This file holds Fermi velocity, volume per atom and transverse speed of sound for 12 crystals of three elements. The values come from PBE calculations run in VASP.

| crystal | mean Fermi velocity (×10⁵ m/s) | volume per atom (Å³) | transverse speed of sound (km/s) |
|---|---|---|---|
| IrMoSi (half-Heusler) | 3.72 | 16.731 | 2.5 |
| MgScAg2 (Heusler) | 4.88 | 19.336 | 2.1 |
| ZrWSi (P3m1) | 3.82 | 18.293 | 2.0 |
| TaMoSi2 (R-3m) | 3.66 | 16.373 | 2.2 |
| Nb2SiN (P4/mmm) | 5.45 | 14.009 | 3.7 |
| ZrAlC2 (P4/mmm) | 4.44 | 11.783 | 4.5 |
| ZrTaSi2 (R-3m) | 4.27 | 18.279 | 2.8 |
| TiBeCo2 (Heusler) | 3.18 | 10.874 | 3.9 |
| ZrTaC2 (P4/mmm) | 7.38 | 12.034 | 4.4 |
| Ta2VMn (P2/m) | 3.71 | 15.273 | 2.4 |
| TiZnNi2 (Pmmm) | 3.01 | 12.941 | 2.5 |
| LiRu2W (Heusler) | 3.88 | 13.765 | 2.7 |

Among these crystals, the transverse speed of sound of ZrAlC2 is highest, at 4.5 km/s. The transverse speed of sound of ZrWSi is lowest, at 2.0 km/s. As a rule of thumb, a higher transverse speed of sound comes with a smaller volume per atom in this table. Some crystals do not follow it. One exception is ZrTaSi2. It has a higher transverse speed of sound than Ta2VMn (2.8 km/s against 2.4 km/s), but its volume per atom is larger (18.279 Å³ against 15.273 Å³). Likewise, Nb2SiN has a higher transverse speed of sound than TiZnNi2, 3.7 km/s against 2.5 km/s, but a larger volume per atom, 14.009 Å³ against 12.941 Å³. PBE tends to overestimate volumes slightly. The densities it gives are then slightly too low.